I calculated the band gap and density of 14 crystals of space group P2_1/m that contain sulfur with PBEsol, using VASP, and collected the results in the following table. Band gaps calculated with PBEsol are usually smaller than measured ones.

| crystal | band gap (eV) | density (g/cm³) |
|---|---|---|
| BaCSNCl | 3.9 | 3.36 |
| BaCSIN | 3.3 | 4.09 |
| Na5InS4 | 2.0 | 2.60 |
| Ba2GeSe2S2 | 1.6 | 4.80 |
| Cs2HfS3 | 1.5 | 5.25 |
| Bi4SeS5 | 1.0 | 7.21 |
| In2BiSbSe2S2 | 0.0 | 6.39 |
| Mn2SO | 0.0 | 4.98 |
| Re2SbS2 | 0.0 | 10.28 |
| HfMoS3 | 0.0 | 7.09 |
| ZrCrAgS4 | 0.0 | 4.77 |
| Mo2SbS2 | 0.0 | 6.80 |
| Pt2TeS | 0.0 | 11.25 |
| Cu2SO | 0.0 | 6.44 |

I found that a larger band gap usually went together with a lower density. The trend was broken by Bi4SeS5 and Mn2SO: although the band gap of Bi4SeS5 (1.0 eV) was larger than that of Mn2SO (0.0 eV), its density (7.21 g/cm³) was higher than that of Mn2SO (4.98 g/cm³).

At the top end, the density of Pt2TeS was 11.25 g/cm³. At the bottom end was Na5InS4, with a density of 2.60 g/cm³. For the 3 crystals that contain barium, the mean density came to 4.08 g/cm³, compared with 6.64 g/cm³ for all the others.